Minimum optical phonon frequency and mean nearest-neighbour distance of crystals of space group P-3m1 that contain silicon

Values of minimum optical phonon frequency and mean nearest-neighbour distance for 11 crystals of space group P-3m1 that contain silicon. They were calculated in SevenNet 0.13.0 with SevenNet-l3i5. The column for mean atomic mass is not computed. It is taken from the chemical formula.

```
crystal      mean atomic mass (u)  min. optical phonon at Γ (cm⁻¹)  mean nearest-neighbour distance (Å)
ZrHfIn2Si2                  92.59                            -77.8                                 2.86
Co2RuSi6                    43.05                             99.6                                 2.30
Cu2SiSnO4                   42.24                             50.7                                 1.97
CoIr2Si6                    67.99                             43.2                                 2.36
Cu2HgSiO4                   52.47                             26.7                                 1.93
CoRu2Si6                    47.73                            101.4                                 2.36
Mg2ZrHfSi2                  62.42                             71.6                                 2.74
Hf3Mo3Si2C4                 77.29                             50.6                                 2.28
Fe2Si                       46.59                            153.8                                 2.39
Ta3Mo3Si2C4                 77.91                             16.6                                 2.25
Pt2Si3                      94.88                             25.2                                 2.48
```

A higher mean atomic mass mostly goes with a lower minimum optical phonon frequency in this table. Compare CoRu2Si6 with Cu2SiSnO4. CoRu2Si6 has the higher mean atomic mass (47.73 u against 42.24 u), but its minimum optical phonon frequency is higher (101.4 cm⁻¹ against 50.7 cm⁻¹).

Hf3Mo3Si2C4 and Cu2HgSiO4 also break the trend. Hf3Mo3Si2C4 has the higher mean atomic mass (77.29 u against 52.47 u), but its minimum optical phonon frequency of 50.6 cm⁻¹ is higher than the 26.7 cm⁻¹ of Cu2HgSiO4. Minimum optical phonon frequency ranges from -77.8 cm⁻¹ for ZrHfIn2Si2 to 153.8 cm⁻¹ for Fe2Si.

A negative value in this table stands for an imaginary phonon frequency. It means the structure is not stable in this form.